**Calculated density of states near the Fermi level and maximum atomic spin moment for point defects in crystals that contain cobalt**

The table lists the density of states near the Fermi level and maximum atomic spin moment of 8 point defects in crystals that contain cobalt, calculated with PBEsol in GPAW 26.7.0.

| crystal | crystal structure | defect | DOS within 0.4 eV of the Fermi level (states/eV per atom) | max. spin moment of an atom (μB) |
|---|---|---|---|---|
| Ba2CoWO6 | Fm-3m | 8.33% N | 0.365 | 2.67 |
| FeCo2B | Pnma | 25% Mn | 0.937 | 2.52 |
| FeCo | P3m1 | 16.7% Ni | 1.424 | 2.17 |
| Co | fcc | 12.5% Ni | 1.115 | 1.68 |
| CoNiSi4 | R-3m | Co-on-Si antisite (4-fold site), cell of 24 atoms | 0.388 | 1.24 |
| TiCo2Sn | Heusler | In-doped, cell of 32 atoms | 0.541 | 0.96 |
| Ti3Al4Co | P3m1 | Co-on-Ti antisite (site 2 of 3), cell of 32 atoms | 0.900 | 0.68 |
| Co3Ni3Sb2 | P4mm | 16.7% Cu | 0.852 | 0.65 |

The highest density of states near the Fermi level is found for FeCo with 16.7% Ni and the lowest for Ba2CoWO6 with 8.33% N, with 1.424 states/eV per atom and 0.365 states/eV per atom. No clear link between the density of states near the Fermi level and the maximum atomic spin moment appears in these data.